Table of band gaps: crystals that contain selenium

The table below lists the band gaps of 14 crystals that contain selenium, calculated at the HSE06@PBE level with GPAW. Structural relaxation was carried out separately, with rev-vdW-DF2, prior to these calculations. The mean atomic mass is derived from the formula, not from the calculations.

```
crystal	structure	band gap (eV)	mean atomic mass (u)
Ge4SeS3	R3m	0.5	58.2
GeSnSeS	Pmn2_1	1.3	75.6
Mo2TeSeS2	P3m1	0.8	77.1
SeBr	Aea2	1.6	79.4
Y2Se3	Pnma	1.2	82.9
WMoSe2S2	P3m1	1.3	83.6
SnSe2	CdI2 type	0.9	92.2
Sn4TeSeS2	Pm	0.6	93.2
ZrHfSe4	P-3m1	1.1	97.6
HfPtSe3S	Pm	0.6	107.1
Sb4Te3Se3	C2/m	0.0	110.7
CdPbSe2	P3m1	1.4	119.4
SnPbSe2	R3m	0.5	121.0
Bi2TeSe2	R-3m	1.0	140.7
```

In this table there is no clear relationship between band gap and mean atomic mass. The largest band gap belongs to SeBr (1.6 eV) and the smallest to Sb4Te3Se3 (0.0 eV). Averaged over the 4 crystals that contain tellurium, the band gap is 0.6 eV. For the others the mean is 1.0 eV.